**Calculated Poisson's ratio, elastic constant C44 and maximum zone-centre phonon frequency without LO shift of crystals that contain tantalum**

Below are the Poisson's ratio, elastic constant C44 and maximum zone-centre phonon frequency without LO shift of 14 crystals that contain tantalum. All values come from calculations with PBE in the unnamed plane-wave code.

```
crystal       structure  Poisson's ratio  C44 (GPa)  max. phonon at Γ, no LO shift (cm⁻¹)
K4TaSbO6             P3           0.3477       3.53                                770.40
TaInO3              R32           0.4016      25.40                                781.23
TaN            wurtzite           0.3689      52.82                                634.86
HfTaN            P4/nmm           0.3322      52.95                                491.78
TaFeSb     half-Heusler           0.2826      75.74                                266.68
Ta4Co7Ge6         Im-3m           0.3100      97.43                                297.01
Li2TaNbO6           R-3           0.2189     109.88                                865.49
Li2TaAsO6            R3           0.1998     126.25                                832.81
TaW3               R-3m           0.3056     130.91                                210.09
Li2TaAsO6           R-3           0.2173     133.55                                833.74
TaWMoN3              R3           0.2756     145.36                                540.33
ZrTaN2            P-3m1           0.2247     167.29                                469.93
TaRu3        Cu3Au type           0.2970     172.45                                195.74
TiTaN2             R-3m           0.2690     207.66                                536.33
```

- The highest Poisson's ratio in the table belongs to TaInO3 (0.4016), the lowest to Li2TaAsO6 (R3) (0.1998).
- Crystals with a higher Poisson's ratio mostly have a lower elastic constant C44.
- Compare TaRu3 and Li2TaNbO6. Although the Poisson's ratio of TaRu3 is higher (0.2970 against 0.2189), its elastic constant C44 (172.45 GPa) is higher than the 109.88 GPa of Li2TaNbO6.
- Another exception is TiTaN2 compared with Li2TaAsO6 (R3). Although the Poisson's ratio of TiTaN2 is higher (0.2690 versus 0.1998), its elastic constant C44 (207.66 GPa) is higher than that of Li2TaAsO6 (R3) (126.25 GPa).
- The 3 crystals that contain lithium have a mean Poisson's ratio of 0.2120, the others one of 0.3104.